The mean nearest-neighbour distance, elastic constant C44 and elastic constant C12 of crystals with the spinel structure that contain oxygen

The entries of the following table give the mean nearest-neighbour distance, elastic constant C44 and elastic constant C12 of 10 crystals with the spinel structure that contain oxygen, as computed with PBEsol in the unnamed code.

\begin{tabular}{lrrr}
\hline
crystal & mean nearest-neighbour distance (Å) & C44 (GPa) & C12 (GPa) \\
\hline
TiFe2O4 & 1.9086 & 53.2 & 158.27 \\
CaIn2O4 & 2.2022 & 57.8 & 116.63 \\
Ni2CuO4 & 1.9202 & 65.9 & 190.19 \\
Al2CuO4 & 1.9175 & 80.2 & 182.25 \\
Sc2ZnO4 & 2.0389 & 91.1 & 122.07 \\
MgTi2O4 & 1.9739 & 69.2 & 155.46 \\
ZnIn2O4 & 2.0655 & 71.1 & 118.61 \\
MgV2O4 & 1.9648 & 70.9 & 154.21 \\
TiCo2O4 & 1.8982 & 56.6 & 169.76 \\
MgCr2O4 & 1.9799 & 96.3 & 154.00 \\
\hline
\end{tabular}

The mean nearest-neighbour distance and the elastic constant C12 broadly move in opposite directions. Where the mean nearest-neighbour distance is larger, the elastic constant C12 is usually lower. A counterexample is provided by Ni2CuO4, whose mean nearest-neighbour distance of 1.9202 Å is larger than the 1.9086 Å of TiFe2O4, while its elastic constant C12 of 190.19 GPa is higher than that of TiFe2O4, which is 158.27 GPa. Comparing TiFe2O4 with Ni2CuO4 is instructive here: their mean nearest-neighbour distance differs only slightly, 1.9086 Å against 1.9202 Å, while their elastic constant C12 is clearly different, 158.27 GPa against 190.19 GPa.